For 9 crystals that contain tin, we calculated the band gaps with PBE0@PBE, using GPAW 26.7.0. The results are collected in the table below. All structures were taken from an earlier relaxation with PBE. We include the mean atomic mass for reference. It is obtained from the formula, not computed.

| crystal | structure | mean atomic mass (u) | band gap (eV) |
|---|---|---|---|
| SnS | Pnma | 75.38 | 2.0 |
| SnSiO4 | P2_1/c | 35.13 | 4.4 |
| KSn3P3 | Pnma | 69.74 | 2.2 |
| ZnSnO2 | R-3m | 54.02 | 1.4 |
| K4SnS4 | P-43m | 44.82 | 3.5 |
| Ba2SnO4 | I4/mmm | 65.34 | 4.8 |
| Zn3SnO4 | P3m1 | 47.36 | 1.3 |
| SnC3 | P-4m2 | 38.69 | 1.7 |
| Tl2SnPbI6 | P4/mmm | 149.61 | 2.0 |

At the top end of the band gap values sits Ba2SnO4 with 4.8 eV. At the bottom end is Zn3SnO4 with 1.3 eV. The band gap and the mean atomic mass do not appear to be related in any systematic way here.